# Calculated density, formation energy and volume per atom of crystals of space group I-4m2

Calculations with MACE-MPA-0, performed in MACE 0.3.16, provide the density, formation energy and volume per atom of 15 crystals of space group I-4m2, which are shown in the table. While the other quantities were calculated, the mean atomic mass is obtained simply from the formula.

```
crystal     density (g/cm³)  formation energy (eV/atom)  mean atomic mass (u)  volume per atom (Å³)
ScNbO4                4.080                     −3.1589                  33.6                 13.69
TaNbB2O8              6.416                     −2.7550                  35.3                  9.13
NbAlSiGeO8            4.585                     −2.4508                  29.0                 10.52
TiSnO4                4.895                     −2.4394                  38.4                 13.04
HfGe2SnO8             6.653                     −2.2048                  47.5                 11.87
Sc3Ta2N3O4            6.677                     −2.1109                  50.2                 12.49
YCoCuP2               6.282                     −0.8010                  54.7                 14.45
ZrNiRuSi2             6.926                     −0.7923                  61.4                 14.73
ZnCd2SeS2             4.759                     −0.6710                  72.2                 25.20
ScGeSbSe4             5.215                     −0.6528                  79.3                 25.25
CaCdCoAs2             5.866                     −0.2718                  72.3                 20.45
Al5Sb3As2             3.990                     −0.2637                  65.0                 27.06
PbSb                  8.723                      0.0546                 164.5                 31.31
SnPb                  8.793                      0.0950                 163.0                 30.77
B8Sb4AsP3             5.061                      0.1469                  46.3                 15.20
```

- Among the crystals in the table, B8Sb4AsP3 has the highest formation energy, at 0.1469 eV/atom, and ScNbO4 the lowest, at −3.1589 eV/atom.
- In general, the formation energy is higher where the volume per atom is larger, with some exceptions.
- The comparison of ScNbO4 with HfGe2SnO8 runs against this pattern. Although ScNbO4 has a larger volume per atom (13.69 Å³ versus 11.87 Å³), its formation energy of −3.1589 eV/atom is lower than that of HfGe2SnO8 (−2.2048 eV/atom).
- Of the crystals listed, 6 contain oxygen. Their mean formation energy is −2.5200 eV/atom, while the mean for all others is −0.3507 eV/atom.